This memo collects calculated elastic constant C13 and volume per atom for 13 crystals that contain carbon. The calculations were run with SevenNet-l3i5 in SevenNet 0.13.0.

| crystal | C13 (GPa) | volume per atom (Å³) |
|---|---|---|
| Ca3TiBi2C (P-6m2) | 39 | 25.89 |
| Ca3TiP2C (P-6m2) | 55 | 21.79 |
| CdCS3 (R-3c) | 37 | 21.07 |
| Zr3C2 (R-3c) | 141 | 15.73 |
| Si5SnPbC5 (P3m1) | 50 | 13.74 |
| Hf2CO (R-3m) | 132 | 12.50 |
| ZrHfCN (P4/mmm) | 131 | 12.42 |
| TaNbC2 (P-3m1) | 174 | 11.98 |
| ScNbC2 (R-3m) | 108 | 11.93 |
| Si5SnC6 (P31m) | 82 | 11.24 |
| Ta2V3C5 (P-6m2) | 123 | 10.12 |
| Ti4VCN4 (R3m) | 209 | 9.56 |
| TiCrC2 (R-3m) | 179 | 9.24 |

The volume per atom and the elastic constant C13 mostly move in opposite directions. A crystal with a larger volume per atom usually has a lower elastic constant C13. Comparing Zr3C2 with Si5SnC6 shows an exception. The volume per atom of Zr3C2 is larger (15.73 Å³ against 11.24 Å³), while its elastic constant C13 is higher (141 GPa against 82 GPa). The volume per atom ranges from 9.24 Å³ for TiCrC2 to 25.89 Å³ for Ca3TiBi2C.